Band gaps, calculated with MS2 in VASP 6.6.1, for 12 crystals of space group P-3m1 that contain oxygen. Values are below. Relaxation was done separately, with PBEsol. Mean atomic mass here is a formula value, not an output of the runs.

| crystal | mean atomic mass (u) | band gap (eV) |
|---|---|---|
| AlGa2InO6 | 37.72 | 2.418 |
| YGa2InO6 | 43.92 | 2.182 |
| Y2O3 | 45.16 | 4.517 |
| Ce2TiO6 | 47.12 | 1.256 |
| KBa2Nb3O9 | 49.10 | 0.000 |
| LaAl2BiO6 | 49.78 | 2.220 |
| Ce2SnO6 | 54.99 | 1.717 |
| LaGa2BiO6 | 58.33 | 2.311 |
| Ce2HfO6 | 61.64 | 1.878 |
| KBa2Ta3O9 | 66.71 | 0.000 |
| Gd2O3 | 72.50 | 3.749 |
| Lu2O3 | 79.59 | 4.527 |

Mean atomic mass shows no clear dependence on band gap in these rows.

A calculation like this does not prove a crystal can be made. Some entries here are paper crystals only.